## Crystals that contain indium: Fermi velocity and density of states near the Fermi level

The data cover 10 crystals that contain indium. Their Fermi velocity and density of states near the Fermi level were computed in VASP 6.6.1 at the r2SCAN level. The structures used here come from an earlier relaxation with PBE. The column with the mean atomic mass comes from the formula alone. Whether all of these crystals can be produced is not settled by these calculations. Some are known only as computed structures.

| crystal | structure | mean Fermi velocity (×10⁵ m/s) | DOS within 0.2 eV of the Fermi level (states/eV per atom) | mean atomic mass (u) |
|---|---|---|---|---|
| InAuTeSe | R3m | 4.4 | 0.20 | 129.59 |
| InAgTeO | P3m1 | 4.9 | 0.40 | 91.57 |
| InNi2Sb | P-6m2 | 6.3 | 0.54 | 88.49 |
| ZnInNiAs | P3m1 | 6.7 | 0.42 | 78.45 |
| In2SbAs | R-3m | 7.7 | 0.52 | 106.58 |
| AlInBi2 | R-3m | 8.3 | 0.59 | 139.94 |
| Li3In | Fm-3m | 8.9 | 0.38 | 33.91 |
| InAu | Cmmm | 9.6 | 0.38 | 155.89 |
| InCu2Sb | P-6m2 | 10.0 | 0.30 | 90.92 |
| Al3In | I4/mmm | 15.3 | 0.38 | 48.94 |

Among these crystals, the Fermi velocity is highest for Al3In (15.3 ×10⁵ m/s). It is lowest for InAuTeSe (4.4 ×10⁵ m/s). The Fermi velocity varies without a clear pattern when the crystals are compared by mean atomic mass. InAgTeO and InCu2Sb have nearly the same mean atomic mass, at 91.57 u and 90.92 u. Their values of the Fermi velocity differ clearly, at 4.9 ×10⁵ m/s and 10.0 ×10⁵ m/s.